## Crystals of three elements: effective hole mass, minimum direct gap and effective electron mass

Listed here are 11 crystals of three elements together with their effective hole mass, minimum direct gap and effective electron mass, each obtained from an LDA calculation in GPAW 26.7.0. Structural relaxation was done separately, with PBE, prior to the calculations reported here.

```
crystal            hole mass (mₑ)  minimum direct gap (eV)  electron mass (mₑ)
Zn3Te2Se (Imm2)               0.1                      0.7                0.06
Al4Sb3As (P-4m2)              0.2                      0.8                0.09
ZrSiC2 (P6_3mc)               0.7                      0.8                0.48
Mg3HgS4 (P3m1)                0.4                      1.0                0.17
HfSi4C5 (P3m1)                0.7                      1.1                0.85
NbGaO4 (Cmmm)                 1.8                      1.5                0.55
TiSi3O8 (Immm)                1.5                      1.5                1.45
SrPb2Cl6 (I4/mmm)             2.6                      1.7                1.09
SiGe3O8 (Cmmm)                1.3                      1.8                0.26
AlGa2N3 (P3m1)                0.5                      2.3                0.20
SiGeO4 (P-42_1m)              1.3                      2.5                0.33
```

The effective electron mass ranges from 0.06 mₑ for Zn3Te2Se to 1.45 mₑ for TiSi3O8. Crystals with a larger effective electron mass tend to have a larger effective hole mass as well, though the trend is not strict. Compare ZrSiC2 with SiGe3O8. The former has the larger effective electron mass, 0.48 mₑ against 0.26 mₑ, but its effective hole mass is smaller, 0.7 mₑ against 1.3 mₑ.